## Band gaps for a set of crystals of space group R3m that contain oxygen

Calculations with SIESTA at the WC level have now been completed for 13 crystals of space group R3m that contain oxygen, and the table gives their band gaps. Relaxation of the structures had been done with PBEsol before this step. The column of mean atomic masses follows from each formula and needs no calculation.

```
crystal   mean atomic mass (u)  band gap (eV)
TiWCO                    64.93          0.000
MgScGaO4                 29.00          3.199
AlAuHgO4                 69.79          0.000
MgGaInO4                 38.98          2.019
AlCdAuO4                 57.19          0.000
MgAlGaO4                 26.43          2.885
ZnAlAuO4                 50.48          0.000
Ga2CdO4                  45.12          1.455
Sc2O3                    27.58          2.910
Ga2CO                    41.86          0.000
AlGaO3                   28.94          2.643
MgAlInO4                 32.87          2.535
MgGa2O4                  32.54          2.485
```

- On average, the band gap comes to 0.000 eV for the 3 crystals that contain gold, against 2.013 eV for the rest.
- With some exceptions, the crystals whose band gap is larger show a lower mean atomic mass.
- Against this trend, MgScGaO4 has a larger band gap than MgAlGaO4 (3.199 eV and 2.885 eV), but its mean atomic mass of 29.00 u is higher than the 26.43 u of MgAlGaO4.